Results for crystals of space group P-4m2 that contain sulfur: minimum direct gap and lattice parameter a

Calculations with rev-vdW-DF2 in VASP give the minimum direct gap and lattice parameter a of 7 crystals of space group P-4m2 that contain sulfur, collected in the table.

| crystal | minimum direct gap (eV) | a (Å) |
|---|---|---|
| Ge2SO | 0.3 | 4.1363 |
| Cd2TeS | 0.4 | 4.4138 |
| Pb2SO | 0.4 | 4.7004 |
| Cd6SeS5 | 0.8 | 4.1976 |
| Zn2TeS | 0.8 | 4.0961 |
| Mg2TeS | 1.7 | 4.3035 |
| Ca2SO | 2.4 | 4.5849 |

The lattice parameter a varies without a discernible dependence on the minimum direct gap.